# Crystals of space group Pm that contain arsenic: density and volume per atom

The table covers 9 crystals of space group Pm that contain arsenic. Their density and volume per atom were obtained from calculations with HSE06 in VASP. The column for mean atomic mass is derived from the formula alone.

| crystal | mean atomic mass (u) | density (g/cm³) | volume per atom (Å³) |
|---|---|---|---|
| Ga4SbAs3 | 78.18 | 5.34 | 24.315 |
| AlGa4In3As8 | 78.11 | 5.20 | 24.944 |
| ScAlGa4In2As8 | 73.74 | 4.90 | 24.970 |
| Sc2AlGa4InAs8 | 69.37 | 4.60 | 25.063 |
| Sc3AlGa4As8 | 65.01 | 4.30 | 25.121 |
| Sb3As5Te6 | 107.53 | 6.26 | 28.514 |
| BiSb2As5Te6 | 113.77 | 6.54 | 28.903 |
| Bi2SbAs5Te6 | 119.99 | 6.79 | 29.324 |
| Bi3As5Te6 | 126.22 | 7.07 | 29.632 |

The mean atomic mass follows the volume per atom in most cases: a larger volume per atom, a higher mean atomic mass. Sc3AlGa4As8 has a larger volume per atom than Ga4SbAs3, 25.121 Å³ against 24.315 Å³, but a lower mean atomic mass, 65.01 u against 78.18 u. This runs against the trend. Crystals that contain tellurium, 4 in total, average 29.093 Å³ in volume per atom. The remaining crystals average 24.883 Å³.